The values of ionisation energy, band gap and electron affinity below were calculated, not measured. They cover 10 sheets that contain bismuth and were obtained with PBEsol in Quantum ESPRESSO.

| crystal | ionisation energy (eV) | band gap (eV) | electron affinity (eV) |
|---|---|---|---|
| YBiCl2O2 | 6.96 | 3.747 | 3.218 |
| GaBiS3 | 6.05 | 1.719 | 4.326 |
| BiAsS3 | 5.85 | 1.338 | 4.515 |
| MgBi2Se4 | 5.17 | 0.934 | 4.237 |
| Bi4Sb2Te9 | 5.19 | 0.764 | 4.422 |
| BiSb3Te6 | 5.06 | 0.733 | 4.329 |
| BiSb3S6 | 5.83 | 0.664 | 5.168 |
| Bi4Sb2S9 | 5.95 | 0.642 | 5.306 |
| BiSb3Te2Se2S2 | 5.20 | 0.593 | 4.605 |
| BiSb3Se6 | 5.51 | 0.536 | 4.969 |

On the whole, the band gap drops as the electron affinity rises. The tendency does not hold for BiAsS3 and BiSb3Te6. BiAsS3 has a larger electron affinity (4.515 eV vs. 4.329 eV). Its band gap is nonetheless larger (1.338 eV vs. 0.733 eV). Bi4Sb2S9 has the largest electron affinity in the table, at 5.306 eV. YBiCl2O2 has the smallest, at 3.218 eV.